Surface energy and density of states near the Fermi level of films with (001) faces

The table below lists the surface energy and density of states near the Fermi level of 15 films with (001) faces, all calculated with PBEsol in GPAW.

\begin{tabular}{lrrrr}
\hline
crystal & crystal structure & film & surface energy (J/m²) & DOS within 0.2 eV of the Fermi level (states/eV per atom) \\
\hline
W(001) & bcc & 4.7 Å & 4.55 & 1.78 \\
Pt(001) & fcc & 3.9 Å & 2.23 & 1.78 \\
AuPd2(001) & Cmcm & 4.0 Å & 1.69 & 1.34 \\
CoIr2(001) & C2/c & 6.5 Å & 2.54 & 1.27 \\
Mo(001) & bcc & 11.0 Å & 3.61 & 0.95 \\
CoReSi2(001) & P2\_1 & 9.3 Å & 2.74 & 0.76 \\
Ta2VC3(001) & Immm & 18.5 Å & 3.82 & 0.52 \\
NbPSe(001) & Immm & 18.6 Å & 1.20 & 0.52 \\
Hf2TiN3(001) & Immm & 14.0 Å & 3.11 & 0.51 \\
NbC(001) & rock salt & 17.8 Å & 1.68 & 0.38 \\
PdSi(001) & P2\_13 & 9.7 Å & 0.78 & 0.36 \\
NaHg(001) & Cmcm & 7.7 Å & 0.34 & 0.35 \\
PtGe(001) & Pnma & 12.1 Å & 1.38 & 0.34 \\
Li4RhH4(001) & I4/m & 4.1 Å & 0.70 & 0.24 \\
LiAlSi(001) & P4/nmm & 19.9 Å & 0.41 & 0.17 \\
\hline
\end{tabular}

For AuPd2(001) the surface energy is 1.69 J/m² and the density of states near the Fermi level 1.34 states/eV per atom. For NbC(001) the values are 1.68 J/m² and 0.38 states/eV per atom, so only the density of states near the Fermi level differs appreciably. Crystals with a higher surface energy tend to have a higher density of states near the Fermi level as well, although the trend is not without exceptions. Ta2VC3(001) and Pt(001) run counter to this tendency. Ta2VC3(001) has the higher surface energy of the two, 3.82 J/m² against 2.23 J/m², but a lower density of states near the Fermi level, 0.52 states/eV per atom against 1.78 states/eV per atom.